# Transverse speed of sound, elastic constant C11 and bulk modulus across crystals of the CsCl type, computed values

For 13 crystals of the CsCl type we computed the transverse speed of sound, elastic constant C11 and bulk modulus with MACE-MPA-0 in MACE 0.3.16, and the results are collected in the table.

```
crystal  transverse speed of sound (km/s)  C11 (GPa)  bulk modulus (GPa)
LaZn                                  1.9       61.2                43.8
LuMg                                  1.9       61.7                46.9
LuHg                                  1.5       97.1                71.0
LuAg                                  1.9      115.8                75.6
ScPd                                  2.2      132.6                99.5
LuAu                                  1.8      158.4                97.1
MgRh                                  2.9      162.8               106.7
AlPd                                  2.3      170.8               149.9
HfPt                                  1.4      191.8               171.1
MnNi                                  3.0      195.3               159.3
GaIr                                  1.7      278.4               246.1
RuGe                                  2.8      422.9               252.6
TaMo                                  2.4      467.6               271.1
```

Among these crystals, LaZn has the lowest elastic constant C11, 61.2 GPa, while TaMo has the highest elastic constant C11, 467.6 GPa. Crystals with a higher bulk modulus tend to have a higher elastic constant C11 as well, though this is not a strict rule. An example that breaks the trend is ScPd, which has a higher bulk modulus than LuAu (99.5 GPa and 97.1 GPa) but an elastic constant C11 that is lower (132.6 GPa and 158.4 GPa). The 4 crystals that contain lutetium have a mean elastic constant C11 of 108.2 GPa, the others one of 231.5 GPa.